Band gaps for crystals that contain oxygen

Calculations with PBEsol+U in ABINIT supplied the band gaps shown here for 7 crystals that contain oxygen. Geometries come from an earlier relaxation with PBEsol. Values of mean atomic mass follow from the formula alone.

| crystal | structure | band gap (eV) | mean atomic mass (u) |
|---|---|---|---|
| TiO2 | P3_221 | 3.81 | 26.6 |
| Ti2CO2 | I-4m2 | 0.96 | 27.9 |
| V2O3 | R-3c | 0.00 | 30.0 |
| Sr2TiMoO6 | I4/m | 0.00 | 41.5 |
| BaTiO3 | P4mm | 2.12 | 46.6 |
| TiTaO4 | Cmmm | 0.00 | 48.8 |
| ZrHf3O8 | P-4m2 | 4.36 | 62.9 |

No clear relation between band gap and mean atomic mass appears in this table.